We calculated the maximum zone-centre phonon frequency without LO shift, volume per atom and minimum optical phonon frequency of 9 crystals of space group I-42m with MACE-MPA-0, using MACE, and the results are collected in the table.

| crystal | max. phonon at Γ, no LO shift (cm⁻¹) | volume per atom (Å³) | min. optical phonon at Γ (cm⁻¹) |
|---|---|---|---|
| Mn2InCuTe4 | 173.5 | 31.93 | 51 |
| GaAg2BiS4 | 293.3 | 25.19 | 38 |
| Li2ZnSnS4 | 378.5 | 21.66 | 93 |
| KScZr2O6 | 758.8 | 13.35 | −219 |
| KScTi2O6 | 774.2 | 11.23 | −219 |
| KScHf2O6 | 779.7 | 12.90 | −220 |
| ScTi2AgO6 | 785.3 | 11.09 | −234 |
| LiHf2BiO6 | 798.7 | 13.28 | −221 |
| Na3NbO8 | 854.2 | 13.51 | −33 |

The maximum zone-centre phonon frequency without LO shift spans from 173.5 cm⁻¹ for Mn2InCuTe4 up to 854.2 cm⁻¹ for Na3NbO8. On the whole, crystals with a higher maximum zone-centre phonon frequency without LO shift have a lower minimum optical phonon frequency, though there are exceptions. Na3NbO8 does not fit this tendency: its maximum zone-centre phonon frequency without LO shift is higher than that of KScHf2O6 (854.2 cm⁻¹ against 779.7 cm⁻¹), yet its minimum optical phonon frequency is higher (−33 cm⁻¹ against −220 cm⁻¹). If we separate out the 6 crystals that contain oxygen, their mean maximum zone-centre phonon frequency without LO shift is 791.8 cm⁻¹, against 281.8 cm⁻¹ for the rest.

In this table, a negative phonon frequency should be read as an imaginary frequency, and an imaginary frequency tells us that the structure is not stable in this form.